For 10 point defects in crystals that contain fluorine we calculated the substitution energy and gap between filled and empty levels with PBEsol in VASP 6.6.1, and the results are gathered in the table below.

```
crystal  crystal structure                      defect  substitution energy (eV)  gap between filled and empty levels (eV)
PbF2                  Pnma  In-doped, cell of 24 atoms                      1.27                                     0.325
NaIO2F2               Cmcm  Pb-doped, cell of 24 atoms                      2.94                                     0.000
AlF3                  R-3c  Ni-doped, cell of 32 atoms                      8.85                                     0.000
KMgF3     cubic perovskite  Ag-doped, cell of 35 atoms                      4.31                                     4.335
NaHF2                 R-3m  Li-doped, cell of 32 atoms                     -0.15                                     6.927
NaF              rock salt   O-doped, cell of 32 atoms                      4.59                                     0.000
RbZnF3    cubic perovskite  Cd-doped, cell of 40 atoms                      0.66                                     3.440
PbBrF               P4/nmm  Cl-doped, cell of 24 atoms                     -0.21                                     2.550
LiF               wurtzite   O-doped, cell of 36 atoms                      4.48                                     0.725
Ba3CdF8                 Pm   K-doped, cell of 24 atoms                      6.06                                     0.000
```

There is a general tendency for the substitution energy to be lower in crystals whose gap between filled and empty levels is larger, with some exceptions. Ag-doped KMgF3 and In-doped PbF2 break the pattern: Ag-doped KMgF3 has the larger gap between filled and empty levels of the two (4.335 eV versus 0.325 eV), and still its substitution energy (4.31 eV) is higher than that of In-doped PbF2 (1.27 eV).